## Electron affinity and surface energy of films with (001) faces

Values for electron affinity and surface energy of 13 films with (001) faces come from r2SCAN calculations run in VASP.

| crystal | crystal structure | film | electron affinity (eV) | surface energy (J/m²) |
|---|---|---|---|---|
| NaBF4(001) | Cmcm | 13.7 Å | 0.867 | 0.2 |
| SrH2(001) | Pnma | 7.2 Å | 1.107 | 0.6 |
| CaCl2(001) | Pnnm | 6.2 Å | 1.373 | 0.5 |
| Li4PH(001) | I4_1/a | 6.0 Å | 1.520 | 0.7 |
| Na4ZnCdS4(001) | I222 | 10.9 Å | 2.305 | 0.3 |
| Sr2PdO3(001) | Immm | 12.7 Å | 2.330 | 0.7 |
| RbBSe3(001) | P2_1/c | 11.9 Å | 3.037 | 0.3 |
| Mg4Zn3O7(001) | C2/m | 13.4 Å | 3.288 | 1.5 |
| YWN3(001) | C2/c | 8.7 Å | 3.820 | 1.8 |
| Al4GeO8(001) | C2/m | 15.2 Å | 4.096 | 1.7 |
| AlSiP3(001) | Pnma | 9.1 Å | 4.908 | 0.8 |
| Ta2O5(001) | C2/c | 8.0 Å | 5.255 | 1.7 |
| CuP2(001) | P2_1/c | 13.7 Å | 5.264 | 1.4 |

A larger electron affinity usually goes with a higher surface energy. CuP2(001) and YWN3(001) go against this: CuP2(001) has the larger electron affinity (5.264 eV vs 3.820 eV), yet its surface energy is lower (1.4 J/m² vs 1.8 J/m²). At 1.8 J/m², the surface energy of YWN3(001) is the highest here. The surface energy of NaBF4(001), 0.2 J/m², is the lowest. The surface energy averages 1.4 J/m² over the 4 crystals that contain oxygen and 0.7 J/m² over the rest.